## Distance to the site's neighbours and change in volume per atom for a set of point defects in crystals that contain gold

The table below lists the distance to the site's neighbours and change in volume per atom of 10 point defects in crystals that contain gold, all calculated with PBE in VASP.

```
crystal   crystal structure                      defect  mean distance to neighbours (Å)  change in volume (%)
Au                      hcp  Ag-doped, cell of 36 atoms                            2.934                 −0.05
AlAuO2             P6_3/mmc  Cd-doped, cell of 32 atoms                            2.189                  3.88
NaAuF4               I4/mcm  Mg-doped, cell of 24 atoms                            1.945                 −4.50
CuAuSnBi               P3m1  In-doped, cell of 36 atoms                            2.885                 −0.10
TbCu4Au               F-43m  Hf-doped, cell of 24 atoms                            2.930                 −2.03
Be4CdAu3                 R3                      25% Zn                            2.905                  8.35
InAuSb2                 R3m  Mg-doped, cell of 28 atoms                            2.834                 −0.51
Au5Sn                   R32                       5% Cu                            2.924                 −1.24
LuInAu2             Heusler                      25% Sc                            2.938                 −1.42
Be5Au                 F-43m                       5% Si                            2.234                  3.78
```

The distance to the site's neighbours and the change in volume per atom do not appear to be related in any clear way for these crystals. The change in volume per atom is largest for Be4CdAu3 with 25% Zn, at 8.35 %, and smallest for Mg-doped NaAuF4, at −4.50 %. In distance to the site's neighbours, Hf-doped TbCu4Au and Be4CdAu3 with 25% Zn hardly differ (2.930 Å against 2.905 Å). In change in volume per atom, however, they do: −2.03 % for Hf-doped TbCu4Au, 8.35 % for Be4CdAu3 with 25% Zn.